The table below lists the calculated band gap and mean nearest-neighbour distance of 8 crystals that contain lithium. All values were obtained with PBEsol in Quantum ESPRESSO.

| crystal | structure | band gap (eV) | mean nearest-neighbour distance (Å) |
|---|---|---|---|
| LiTi | P4/nmm | 0.000 | 2.76 |
| LiIr | WC type | 0.000 | 2.64 |
| Li2InAg | F-43m | 0.000 | 2.80 |
| LiGa3 | Cu3Au type | 0.000 | 2.82 |
| KLiH2O2 | P-4m2 | 3.347 | 1.48 |
| LiPbF3 | cubic perovskite | 3.764 | 2.09 |
| Li2ClF | P4/mmm | 6.383 | 2.30 |
| CaLiF3 | cubic perovskite | 6.542 | 2.00 |

Of the entries, 3 crystals contain fluorine, and their mean band gap is 5.563 eV, whereas the remaining crystals average 0.669 eV. The mean nearest-neighbour distance and the band gap largely run against each other, so a larger mean nearest-neighbour distance mostly comes with a smaller band gap. The trend does not hold for Li2ClF and KLiH2O2. Although the mean nearest-neighbour distance of Li2ClF, 2.30 Å, is larger than that of KLiH2O2, 1.48 Å, its band gap is larger, at 6.383 eV against 3.347 eV.